### Calculated band gaps for crystals that contain indium

I ran PBE0@PBE calculations in GPAW for 12 crystals that contain indium, and the table collects the resulting band gaps. All structures were first relaxed with PBEsol, and the calculations start from those. The mean atomic mass in the table follows from the formula alone, not from any calculation.

```
crystal     structure  mean atomic mass (u)  band gap (eV)
Y2GaInO6        P-6m2                  45.8          4.644
Na5InSe2S2       P2_1                  45.2          3.368
YInN2           P-4m2                  57.9          2.158
Ga2In2SiO8       C2/m                  40.4          4.300
Al2In2As3P         Cm                  67.4          2.242
InAgO2           R-3m                  63.7          2.265
Ga5InN6            Cm                  45.6          3.103
Al2InBN4           Cm                  29.5          3.665
AlIn3Sb4         Pmm2                 107.3          1.318
Al3InO6            Pc                  29.2          5.976
Ga2In3N5           Cm                  55.4          1.708
AlGa3In2N6         P1                  45.8          3.146
```

As a rule of thumb, the mean atomic mass and the band gap pull in opposite directions here: where the mean atomic mass is higher, the band gap tends to be smaller. The rule does not hold for Y2GaInO6 compared with Na5InSe2S2. Its mean atomic mass is higher (45.8 u versus 45.2 u), but its band gap is larger (4.644 eV versus 3.368 eV). Averaging the band gap gives 4.296 eV for the 4 crystals that contain oxygen and 2.588 eV for all the others. Of all the crystals in the table, Al3InO6 has the largest band gap, 5.976 eV. The smallest band gap, 1.318 eV, belongs to AlIn3Sb4. Nearly equal mean atomic masses need not mean similar band gaps. Al2InBN4 has 29.5 u and 3.665 eV, Al3InO6 has 29.2 u and 5.976 eV.